## Results for crystals of space group I4/mmm: density and volume per atom

The table below lists the density and volume per atom of 8 crystals of space group I4/mmm, calculated with LDA in VASP. The calculations do not produce the mean atomic mass, which is determined by the formula of each crystal.

| crystal | mean atomic mass (u) | density (g/cm³) | volume per atom (Å³) |
|---|---|---|---|
| CsRe2P2 | 113 | 8.78 | 21.450 |
| In8CoCuPd2 | 104 | 8.72 | 19.907 |
| Al4CuW | 59 | 5.73 | 17.147 |
| CuRh2 | 90 | 11.80 | 12.632 |
| CoNi2Si6 | 38 | 5.08 | 12.531 |
| KLi2BN2 | 15 | 2.31 | 10.977 |
| Ni | 59 | 9.62 | 10.127 |
| Ti2VCN2 | 31 | 5.77 | 8.952 |

There is a broad tendency for a higher mean atomic mass to go with a larger volume per atom. Compare Ni with CoNi2Si6: the former has the higher mean atomic mass, at 59 u against 38 u, but its volume per atom of 10.127 Å³ is smaller than the 12.531 Å³ of CoNi2Si6. The largest volume per atom in the table belongs to CsRe2P2, at 21.450 Å³, and the smallest to Ti2VCN2, at 8.952 Å³. LDA usually gives volumes slightly smaller than measured, and so densities slightly too high.